**A table of calculated minimum optical phonon frequency, elastic constant C33 and bulk modulus for crystals that contain silicon**

Using VASP 6.6.1 and r2SCAN, we determined the minimum optical phonon frequency, elastic constant C33 and bulk modulus of 12 crystals that contain silicon. The table summarizes these results.

| crystal | min. optical phonon at Γ (cm⁻¹) | C33 (GPa) | bulk modulus (GPa) |
|---|---|---|---|
| CrSi2 (P6_222) | 211 | 458 | 219.76 |
| WSi2 (P6_222) | 161 | 446 | 237.53 |
| Si7Ge (I-42m) | 139 | 164 | 94.76 |
| Si7C (P-4m2) | 126 | 200 | 111.23 |
| SrMgSi (P4/nmm) | 100 | 71 | 45.62 |
| SiGe (I-4m2) | 91 | 149 | 86.21 |
| SiSnC2 (P6_3mc) | 87 | 434 | 174.13 |
| CdSiP2 (I-42d) | 70 | 110 | 83.61 |
| SiSn (R-3m) | 57 | 129 | 56.12 |
| SiSn (wurtzite) | 52 | 145 | 63.56 |
| Cu2HgSiS4 (I-42m) | 45 | 102 | 81.00 |
| BaSiF6 (R-3m) | -36 | 139 | 64.54 |

The extremes of the minimum optical phonon frequency were 211 cm⁻¹ for CrSi2 and -36 cm⁻¹ for BaSiF6. A higher minimum optical phonon frequency was, as a rule, accompanied by a higher bulk modulus. One deviation concerned SrMgSi and Cu2HgSiS4. Although SrMgSi had the higher minimum optical phonon frequency, with 100 cm⁻¹ against 45 cm⁻¹, its bulk modulus (45.62 GPa) was lower than that of Cu2HgSiS4 (81.00 GPa). Imaginary phonon frequencies were listed as negative values in the table, and their presence showed that the structure was unstable in the form considered.